### Calculated defect formation energy and maximum shift of a host atom of point defects in crystals that contain aluminium

The following entries cover 9 point defects in crystals that contain aluminium. Their defect formation energy and maximum shift of a host atom are calculated values, obtained with PET-MAD-S 1.6+D3(BJ) in UPET.

```
crystal       crystal structure                                                             defect  defect formation energy (eV)  max. shift of a host atom (Å)
AlGaH6                     Imma                H vacancy (next to 1 Al and 1 Ga), cell of 31 atoms                          0.14                          0.570
Al2Ga2SbP3                  R3m                                  Al interstitial, cell of 33 atoms                          1.79                          2.549
AlGaIn2SbAs3                 Pm  In-on-As antisite (next to 2 Al, 1 Ga and 1 In), cell of 32 atoms                          2.69                          0.187
Al4GaAs5                    I-4               As vacancy (next to 3 Al and 1 Ga), cell of 29 atoms                          4.13                          0.354
Al5GaAs6                     Cm                                   H interstitial, cell of 37 atoms                          1.64                          0.460
AlGa7As6P2                   R3               As vacancy (next to 1 Al and 3 Ga), cell of 31 atoms                          2.64                          1.056
AlGaIn2Sb4                   Pm                                  Al interstitial, cell of 33 atoms                          1.31                          2.646
AlIn2N3                    P3m1                          N vacancy (site 2 of 6), cell of 47 atoms                          3.26                          0.356
Al4SeS3                    P3m1                                       Se vacancy, cell of 31 atoms                          3.27                          0.280
```

There is a general tendency for the defect formation energy to be lower in crystals with a larger maximum shift of a host atom. The tendency does not hold for the Al interstitial in Al2Ga2SbP3 and the H vacancy in AlGaH6. With a maximum shift of a host atom of 2.549 Å, the Al interstitial in Al2Ga2SbP3 exceeds the H vacancy in AlGaH6 (0.570 Å), while its defect formation energy of 1.79 eV is higher than the 0.14 eV of the H vacancy in AlGaH6.

Another exception concerns the As vacancy in Al4GaAs5 and the In-on-As antisite in AlGaIn2SbAs3. Of the two, the As vacancy in Al4GaAs5 has the larger maximum shift of a host atom, 0.354 Å as opposed to 0.187 Å, whereas its defect formation energy is higher: 4.13 eV for the As vacancy in Al4GaAs5 and 2.69 eV for the In-on-As antisite in AlGaIn2SbAs3. Among the entries, 3 crystals contain antimony. Their mean maximum shift of a host atom is 1.794 Å, while that of the others is 0.513 Å. The maximum shift of a host atom ranges from 0.187 Å for the In-on-As antisite in AlGaIn2SbAs3 to 2.646 Å for the Al interstitial in AlGaIn2Sb4. The energies given are for neutral defects, with atoms added or removed by exchange with the pure elements.